### Calculated gap between filled and empty levels and maximum atomic spin moment of point defects in crystals that contain fluorine

The table lists the gap between filled and empty levels and maximum atomic spin moment of 17 point defects in crystals that contain fluorine, calculated with PBE in CP2K 2026.2. Structures: relaxed with PBEsol before these calculations.

```
crystal	crystal structure	defect	gap between filled and empty levels (eV)	max. spin moment of an atom (μB)
CsRbNiF6	F-43m	Sr-doped, cell of 36 atoms	0.00	0.20
K2TiF6	P-3m1	F interstitial, cell of 28 atoms	0.91	0.38
RbKAl2F8	Cmmm	F interstitial, cell of 25 atoms	1.19	0.60
Cs2PtF6	Fm-3m	16.7% O	0.00	0.66
AlTlF4	P4/mmm	6.25% O	0.00	0.69
Rb4TiPtF12	P-3m1	F vacancy (5-fold site), cell of 35 atoms	1.10	0.71
SnF2	P4_12_12	25% In	0.35	0.84
Rb2NiF6	Fm-3m	16.7% O	0.00	0.87
Tl2SiF6	Fm-3m	Pb-doped, cell of 36 atoms	0.44	0.90
NaF	rock salt	S-doped, cell of 32 atoms	0.00	0.93
GaF3	R-3c	16.7% S	0.82	0.95
RbYF4	R-3m	Zr-doped, cell of 24 atoms	0.00	1.07
NiF2	rutile	Se-doped, −0.8% biaxial strain in the (001) plane, cell of 24 atoms	0.23	1.65
ZrVF6	Fm-3m	Ta-doped, cell of 32 atoms	0.26	2.86
RbVF3	cubic perovskite	Sn-doped, cell of 40 atoms	1.39	3.02
VF2	rutile	H interstitial, +0.5% biaxial strain in the (001) plane, cell of 25 atoms	0.60	3.07
CrF2	P2_1/c	12.5% O, −1.2% biaxial strain in the (100) plane	0.15	4.01
```

No clear relation between the maximum atomic spin moment and the gap between filled and empty levels is seen in this table. Similar maximum atomic spin moment, different gap between filled and empty levels: Sn-doped RbVF3 with 3.02 μB and 1.39 eV, the H interstitial in VF2 with 3.07 μB and 0.60 eV. Mean gap between filled and empty levels: 0.08 eV for the 3 crystals that contain nickel, 0.52 eV for the rest.